Calculated values of electron affinity, ionisation energy, work function and mean nearest-neighbour distance across single layers that contain sulfur

This table collects the calculated electron affinity, ionisation energy, work function and mean nearest-neighbour distance of 7 single layers that contain sulfur. GPAW 26.7.0 serves for all calculations, which use PBE+D3(BJ).

```json
[
  {"crystal": "TiS2", "electron affinity (eV)": 6.02, "ionisation energy (eV)": 6.8, "work function (eV)": 5.722, "mean nearest-neighbour distance (Å)": 2.417},
  {"crystal": "ZrSnSe3S", "electron affinity (eV)": 5.19, "ionisation energy (eV)": 6.0, "work function (eV)": 5.851, "mean nearest-neighbour distance (Å)": 2.630},
  {"crystal": "NbMoS4", "electron affinity (eV)": 5.82, "ionisation energy (eV)": 5.9, "work function (eV)": 5.990, "mean nearest-neighbour distance (Å)": 2.422},
  {"crystal": "NbWS4", "electron affinity (eV)": 5.80, "ionisation energy (eV)": 5.8, "work function (eV)": 5.871, "mean nearest-neighbour distance (Å)": 2.422},
  {"crystal": "TaWS4", "electron affinity (eV)": 5.63, "ionisation energy (eV)": 5.8, "work function (eV)": 5.802, "mean nearest-neighbour distance (Å)": 2.428},
  {"crystal": "HfTeS", "electron affinity (eV)": 5.17, "ionisation energy (eV)": 5.2, "work function (eV)": 4.886, "mean nearest-neighbour distance (Å)": 2.668},
  {"crystal": "WTeS", "electron affinity (eV)": 3.44, "ionisation energy (eV)": 4.8, "work function (eV)": 4.415, "mean nearest-neighbour distance (Å)": 2.524}
]
```

A larger electron affinity mostly goes with a smaller mean nearest-neighbour distance in this set. Compared with WTeS, ZrSnSe3S has a larger electron affinity (5.19 eV against 3.44 eV), yet a larger mean nearest-neighbour distance (2.630 Å against 2.524 Å), contrary to the trend. TiS2 has the largest electron affinity in the table (6.02 eV), and WTeS has the smallest electron affinity (3.44 eV).